A table of ionisation energy, electron affinity and mean nearest-neighbour distance for films that contain oxygen

This table collects calculated ionisation energy, electron affinity and mean nearest-neighbour distance for 9 films that contain oxygen, obtained with WC in SIESTA 5.4.2.

\begin{tabular}{lrrrrr}
\hline
crystal & crystal structure & film & ionisation energy (eV) & electron affinity (eV) & mean nearest-neighbour distance (Å) \\
\hline
GeSnO4(100) & Cmmm & 6.5 Å & 8.03 & 7.189 & 1.918 \\
SnSiO4(010) & Cmmm & 6.4 Å & 7.64 & 6.274 & 1.864 \\
SnO2(001) & rutile & 4.8 Å & 6.15 & 5.908 & 2.004 \\
In2O3(0001) & R-3c & 9.7 Å & 7.04 & 5.594 & 2.104 \\
ZnO(10-10) & – & 11 Å, Zn at the surface & 5.99 & 4.881 & 1.932 \\
Rh2O3(0001) & R-3c & 7.0 Å & 4.78 & 4.500 & 1.970 \\
HfTiO4(100) & I-4m2 & 3.9 Å & 7.09 & 3.425 & 1.893 \\
La3B3Se2O7(010) & – & 8 Å, Se at the surface & 4.96 & 3.314 & 1.661 \\
LaOF(11-20) & R-3m & 6.0 Å & 4.36 & 0.381 & 2.392 \\
\hline
\end{tabular}

The electron affinity and the ionisation energy tend to rise together: a larger electron affinity usually goes with a higher ionisation energy. The tendency does not hold for SnO2(001) and HfTiO4(100). Although the electron affinity of SnO2(001) is larger (5.908 eV against 3.425 eV), its ionisation energy is lower (6.15 eV against 7.09 eV). GeSnO4(100) has the largest electron affinity in the table, 7.189 eV, and LaOF(11-20) has the smallest, 0.381 eV. On average, the electron affinity is 6.457 eV for the 3 crystals that contain tin and 3.683 eV for the rest.